For 8 crystals of the Cu3Au type, the Fermi velocity and density of states near the Fermi level given in the table were obtained from WC calculations performed with Elk. Structural relaxation preceded these calculations and was done with PBEsol. The column of mean atomic masses is derived from the formulas and is not a result of the calculations.

| crystal | mean Fermi velocity (×10⁵ m/s) | DOS within 0.2 eV of the Fermi level (states/eV per atom) | mean atomic mass (u) |
|---|---|---|---|
| ErGa3 | 1.47 | 2.18 | 94 |
| Ni3Sn | 1.49 | 0.69 | 74 |
| ZnNi3 | 2.49 | 1.03 | 60 |
| TiIr3 | 4.88 | 0.68 | 156 |
| ZrIr3 | 5.21 | 0.69 | 167 |
| NiMo3 | 5.35 | 0.81 | 87 |
| Ag3Pt | 8.40 | 0.34 | 130 |
| Al3Cu | 12.15 | 0.36 | 36 |

Among the crystals in the table, Al3Cu has the highest Fermi velocity (12.15 ×10⁵ m/s), whereas ErGa3 has the lowest (1.47 ×10⁵ m/s). A lower density of states near the Fermi level is mostly found in crystals whose Fermi velocity is higher. For NiMo3 and TiIr3 the tendency does not hold. With 5.35 ×10⁵ m/s, the Fermi velocity of NiMo3 is higher than the 4.88 ×10⁵ m/s of TiIr3, yet its density of states near the Fermi level, 0.81 states/eV per atom, is higher than 0.68 states/eV per atom. For the 3 crystals that contain nickel, the mean Fermi velocity amounts to 3.11 ×10⁵ m/s, whereas the other crystals have a mean of 6.42 ×10⁵ m/s.